For 17 crystals of space group C2/m we calculated density, formation energy and volume per atom with r2SCAN, using GPAW, and collected the results in the table. Mean atomic masses are listed for reference. They follow from the formula alone.

```
crystal     density (g/cm³)  formation energy (eV/atom)  mean atomic mass (u)  volume per atom (Å³)
In2SiGeO7               5.3                       -2.14                 40.21                 12.49
Al4CuRh                 5.4                       -0.44                 45.73                 14.11
TiAl6W                  5.4                       -0.33                 49.20                 15.16
NaPSe2                  3.3                       -0.58                 52.98                 26.66
Ti4Ta3VC8               8.8                       -0.90                 55.08                 10.41
WMo3Si8                 7.2                       -0.42                 58.03                 13.44
HfZn3AlGa2              7.2                       -0.18                 77.29                 17.79
InCu2                   8.9                        0.04                 80.64                 15.00
Ta2NbC3                12.2                       -0.73                 81.81                 11.15
WP2                     9.2                       -0.39                 81.93                 14.75
MoAs2                   8.0                       -0.29                 81.93                 16.98
Hf6CN5                 13.5                       -1.80                 96.08                 11.78
Sn2Pb3S5                6.6                       -0.57                101.93                 25.75
Hf6C5                  12.4                       -1.09                102.82                 13.72
Ge3SnTe4                6.3                       -0.06                105.88                 27.85
TaAs2                  10.1                       -0.55                110.26                 18.09
ZrNbRe2                13.8                       -0.12                139.14                 16.79
```

There is a tendency for the mean atomic mass to be higher in crystals whose density is higher. An exception appears with InCu2 (density 8.9 g/cm³, mean atomic mass 80.64 u) and Ge3SnTe4 (density 6.3 g/cm³, mean atomic mass 105.88 u): the crystal with the higher density, InCu2, has the lower mean atomic mass. The lower density of Ge3SnTe4 comes from its larger volume per atom: 27.85 Å³ for Ge3SnTe4 and 15.00 Å³ for InCu2. This outweighs the heavier atoms of Ge3SnTe4.